The table lists the distance to the site's neighbours, maximum atomic spin moment and maximum gap near the Fermi level of 6 point defects in crystals that contain gallium. All values were calculated with PBEsol in the unnamed code.

| crystal | crystal structure | defect | mean distance to neighbours (Å) | max. spin moment of an atom (μB) | max. gap near the Fermi level (eV) |
|---|---|---|---|---|---|
| LaGaO3 | R-3c | 4.17% P | 2.2245 | 0.319 | 1.73 |
| Al3GaO6 | Cm | N-doped, cell of 40 atoms | 1.9911 | 0.452 | 3.18 |
| AlGaP2Se8 | C2 | 12.5% Cl | 2.7401 | 0.135 | 0.90 |
| GaAlSb2 | R3m | Ti-doped, cell of 28 atoms | 2.6870 | 0.736 | 0.41 |
| AlGa3O6 | R3 | Hg-doped, cell of 40 atoms | 2.2312 | 0.176 | 2.19 |
| GaInO3 | P6_3/mmc | Hg-doped, cell of 40 atoms | 2.2738 | 0.204 | 0.73 |

Of all entries, AlGaP2Se8 with 12.5% Cl has the largest distance to the site's neighbours (2.7401 Å). N-doped Al3GaO6 has the smallest (1.9911 Å). In general, a larger distance to the site's neighbours goes with a smaller maximum gap near the Fermi level, with some exceptions. The tendency does not hold for AlGaP2Se8 with 12.5% Cl and Ti-doped GaAlSb2. Although the distance to the site's neighbours of AlGaP2Se8 with 12.5% Cl is larger (2.7401 Å against 2.6870 Å), its maximum gap near the Fermi level is larger (0.90 eV against 0.41 eV).